Using PW91 in SIESTA, maximum atomic spin moments were calculated for 11 crystals that contain manganese, and the table gives the results. The crystal structures were relaxed beforehand with another method, PBEsol. The mean atomic mass needs no calculation of the crystal, since the formula fixes it.

```json
[
  {"crystal": "Sr2HfMnO6", "structure": "P4/mmm", "mean atomic mass (u)": 50.47, "max. spin moment of an atom (μB)": 2.73},
  {"crystal": "La4Mn3FeSi4", "structure": "I-42m", "mean atomic mass (u)": 74.05, "max. spin moment of an atom (μB)": 2.16},
  {"crystal": "La4Mn3FeSi4", "structure": "Pmm2", "mean atomic mass (u)": 74.05, "max. spin moment of an atom (μB)": 2.01},
  {"crystal": "Mn3Sn", "structure": "P6_3/mmc", "mean atomic mass (u)": 70.88, "max. spin moment of an atom (μB)": 1.71},
  {"crystal": "MnIn4FeO8", "structure": "F-43m", "mean atomic mass (u)": 49.86, "max. spin moment of an atom (μB)": 4.57},
  {"crystal": "ZrMn2", "structure": "cubic Laves", "mean atomic mass (u)": 67.03, "max. spin moment of an atom (μB)": 0.86},
  {"crystal": "La4Mn3NiSi4", "structure": "Pmm2", "mean atomic mass (u)": 74.29, "max. spin moment of an atom (μB)": 1.70},
  {"crystal": "MgMnCdO3", "structure": "P3m1", "mean atomic mass (u)": 39.94, "max. spin moment of an atom (μB)": 4.48},
  {"crystal": "MnO2", "structure": "Fd-3m", "mean atomic mass (u)": 28.98, "max. spin moment of an atom (μB)": 2.83},
  {"crystal": "La4Mn3RuSi4", "structure": "Pmm2", "mean atomic mass (u)": 77.82, "max. spin moment of an atom (μB)": 2.10},
  {"crystal": "Li3LaMn2", "structure": "P6/mmm", "mean atomic mass (u)": 44.93, "max. spin moment of an atom (μB)": 3.53}
]
```

MnIn4FeO8 shows the largest maximum atomic spin moment here (4.57 μB), ZrMn2 the smallest (0.86 μB). The maximum atomic spin moment and the mean atomic mass tend to move in opposite directions: a crystal whose maximum atomic spin moment is larger usually has a lower mean atomic mass. Against the trend, the mean atomic mass of La4Mn3RuSi4 (77.82 u) is higher than that of ZrMn2 (67.03 u), even though the maximum atomic spin moment of La4Mn3RuSi4 is larger, 2.10 μB against 0.86 μB.